**Minimum direct gaps of crystals of space group Pm**

Calculated with G0W0@PBEsol in VASP 6.6.1, the minimum direct gaps of 9 crystals of space group Pm are listed here. The crystal structures were relaxed beforehand with rev-vdW-DF2. Mean atomic masses come from the formulas, not from the calculations.

```
crystal,minimum direct gap (eV),mean atomic mass (u)
AlB3N4,4.812,14.43
Ge3SnSe4,1.119,81.56
Ge3SnS4,1.559,58.10
Ge4TeSeS2,0.977,70.15
GeSnSeS,1.257,75.59
Ge4TeSe2S,0.928,76.02
Ge2Sn2Se3S,1.098,81.46
SnPbSeS,1.017,109.24
Ge4Se3S,1.295,69.94
```

Where the mean atomic mass is higher, the minimum direct gap is mostly smaller. The tendency fails for Ge3SnSe4 and Ge4TeSeS2: mean atomic mass 81.56 u against 70.15 u, minimum direct gap 1.119 eV against 0.977 eV. The crystal with the higher mean atomic mass, Ge3SnSe4, has the larger minimum direct gap. Minimum direct gap values of 1.017 eV for SnPbSeS and 0.928 eV for Ge4TeSe2S give another exception: the minimum direct gap of SnPbSeS is larger, although its mean atomic mass is higher (109.24 u against 76.02 u). The minimum direct gap is largest for AlB3N4 and smallest for Ge4TeSe2S.